For 8 crystals that contain tin, the table gives the minimum direct gaps as we calculate them with AM05, using SIESTA. A relaxation with PBEsol provides the crystal structures for these calculations. We add the mean atomic mass from the formula. It is not a result of the calculations.

```
crystal	structure	minimum direct gap (eV)	mean atomic mass (u)
CdSnO3	R-3	1.184	55.8
KYSn2O6	I-42m	1.585	46.1
Sr3Ti2SnO9	P4/mmm	2.257	41.4
HfSnS4	Pc	0.373	70.9
Si5Ge6Sn	Pmm2	0.315	57.9
TiSnPb2O6	P4/mmm	1.827	67.7
SrSnO3	I4/mcm	1.690	50.9
MgSnO2	P2_1/m	2.321	43.8
```

The minimum direct gap ranges from 0.315 eV for Si5Ge6Sn to 2.321 eV for MgSnO2. In most cases, a larger minimum direct gap goes with a lower mean atomic mass. The tendency does not hold for TiSnPb2O6 and CdSnO3. Although TiSnPb2O6 has the larger minimum direct gap of the two, 1.827 eV against 1.184 eV, its mean atomic mass of 67.7 u is higher than the 55.8 u of CdSnO3.